**Exercise: comparing volume per atom and density across crystals of two elements**

For this exercise, 17 crystals of two elements were calculated with BLYP+D4 in the unnamed code, and the table gives their volume per atom and density. The mean atomic mass is taken from the formula, not computed in the calculations.

```json
[
  {"crystal": "WC", "structure": "rock salt", "mean atomic mass (u)": 97.93, "volume per atom (Å³)": 10.5, "density (g/cm³)": 15.53},
  {"crystal": "FePt", "structure": "P4/mmm", "mean atomic mass (u)": 125.46, "volume per atom (Å³)": 14.0, "density (g/cm³)": 14.92},
  {"crystal": "MoTe2", "structure": "P6_3/mmc", "mean atomic mass (u)": 117.05, "volume per atom (Å³)": 25.2, "density (g/cm³)": 7.71},
  {"crystal": "TlBr", "structure": "CsCl type", "mean atomic mass (u)": 142.14, "volume per atom (Å³)": 35.5, "density (g/cm³)": 6.64},
  {"crystal": "SnAs", "structure": "rock salt", "mean atomic mass (u)": 96.82, "volume per atom (Å³)": 24.3, "density (g/cm³)": 6.62},
  {"crystal": "ZrB2", "structure": "P6/mmm", "mean atomic mass (u)": 37.61, "volume per atom (Å³)": 10.1, "density (g/cm³)": 6.19},
  {"crystal": "GaN", "structure": "zinc blende", "mean atomic mass (u)": 41.87, "volume per atom (Å³)": 11.4, "density (g/cm³)": 6.09},
  {"crystal": "NiSi", "structure": "Pnma", "mean atomic mass (u)": 43.39, "volume per atom (Å³)": 12.0, "density (g/cm³)": 5.98},
  {"crystal": "SnSe", "structure": "rock salt", "mean atomic mass (u)": 98.84, "volume per atom (Å³)": 29.7, "density (g/cm³)": 5.53},
  {"crystal": "Ta2O5", "structure": "I4/mmm", "mean atomic mass (u)": 63.13, "volume per atom (Å³)": 19.3, "density (g/cm³)": 5.44},
  {"crystal": "BAs", "structure": "zinc blende", "mean atomic mass (u)": 42.87, "volume per atom (Å³)": 13.5, "density (g/cm³)": 5.27},
  {"crystal": "GaAs", "structure": "wurtzite", "mean atomic mass (u)": 72.32, "volume per atom (Å³)": 22.9, "density (g/cm³)": 5.25},
  {"crystal": "MoS2", "structure": "R3m", "mean atomic mass (u)": 53.36, "volume per atom (Å³)": 17.6, "density (g/cm³)": 5.05},
  {"crystal": "SrO", "structure": "rock salt", "mean atomic mass (u)": 51.81, "volume per atom (Å³)": 17.4, "density (g/cm³)": 4.93},
  {"crystal": "ZnS", "structure": "wurtzite", "mean atomic mass (u)": 48.72, "volume per atom (Å³)": 19.8, "density (g/cm³)": 4.10},
  {"crystal": "MgO", "structure": "rock salt", "mean atomic mass (u)": 20.15, "volume per atom (Å³)": 9.4, "density (g/cm³)": 3.57},
  {"crystal": "BP", "structure": "zinc blende", "mean atomic mass (u)": 20.89, "volume per atom (Å³)": 11.4, "density (g/cm³)": 3.04}
]
```

On the whole, a larger volume per atom goes with a higher mean atomic mass in this table. Check ZnS and WC for yourself. ZnS has the larger volume per atom (19.8 Å³, against 10.5 Å³ for WC), yet its mean atomic mass (48.72 u) is lower than that of WC (97.93 u). Splitting the table helps: the 3 crystals that contain boron average 11.7 Å³ in volume per atom, while the others average 19.2 Å³. Of the crystals in the table, TlBr has the largest volume per atom, 35.5 Å³, and MgO the smallest, 9.4 Å³.